The table below lists the density, volume per atom and band gap of 11 crystals of space group P2_1/m, calculated with PBEsol in VASP 6.6.1.

| crystal | density (g/cm³) | volume per atom (Å³) | band gap (eV) |
|---|---|---|---|
| La2Si2O7 | 4.61 | 14.614 | 4.932 |
| LuScO3 | 7.54 | 11.793 | 3.891 |
| Bi4SeS5 | 7.21 | 24.763 | 1.033 |
| Ag3SnP7 | 5.11 | 19.453 | 0.386 |
| In2O3 | 7.59 | 12.148 | 0.379 |
| Pb3TeSe2 | 8.37 | 29.989 | 0.346 |
| PtIrSi2 | 12.69 | 14.511 | 0.000 |
| PtIrSiGe | 13.34 | 15.184 | 0.000 |
| CuPd2Sn | 10.84 | 15.133 | 0.000 |
| InAg2Sn | 8.92 | 20.905 | 0.000 |
| Co4SiGe | 8.73 | 10.665 | 0.000 |

For the 3 crystals that contain oxygen, the mean band gap came to 3.067 eV, compared with 0.221 eV for the others. The band gap and the density mostly moved in opposite directions: where the band gap was larger, the density was usually lower. LuScO3 and Ag3SnP7 went against the tendency. The band gap was larger for LuScO3 (3.891 eV) than for Ag3SnP7 (0.386 eV), while the density of LuScO3 (7.54 g/cm³) was higher than that of Ag3SnP7 (5.11 g/cm³).